This table collects calculated change in volume per atom and distance to the site's neighbours for 9 point defects in crystals that contain selenium. The calculations used PBEsol and were carried out in VASP.

| crystal | crystal structure | defect | change in volume (%) | mean distance to neighbours (Å) |
|---|---|---|---|---|
| Zn4CdSe5 | R3m | P-doped, cell of 30 atoms | −0.995 | 2.4181 |
| PdPtTe2Se2 | P3m1 | 12.5% S | −0.837 | 2.4751 |
| CdSe | wurtzite | Re-doped, cell of 36 atoms | −0.514 | 2.3943 |
| In2CdSe4 | P-42m | P-doped, cell of 28 atoms | −0.223 | 2.5211 |
| Cd6SeS5 | P3m1 | 20% As | 1.583 | 2.6413 |
| Ti6SeS5 | P-6m2 | 5% Te | 1.998 | 2.6505 |
| CdHgTeSe | P3m1 | 25% Cl | 2.677 | 2.9141 |
| ZnCd3Se2S2 | R3m | 25% Cl | 3.246 | 2.7663 |
| Zn5HgSe6 | Pm | 16.7% Cl | 9.080 | 2.8387 |

- Crystals with a larger change in volume per atom tend to have a larger distance to the site's neighbours as well, though not without exception.
- Compare Re-doped CdSe and P-doped Zn4CdSe5: the change in volume per atom is −0.514 % for Re-doped CdSe and −0.995 % for P-doped Zn4CdSe5, so Re-doped CdSe has the larger change in volume per atom. Its distance to the site's neighbours is nevertheless smaller, at 2.3943 Å against 2.4181 Å.
- The 3 crystals that contain zinc have a mean change in volume per atom of 3.777 %, against 0.781 % for the others.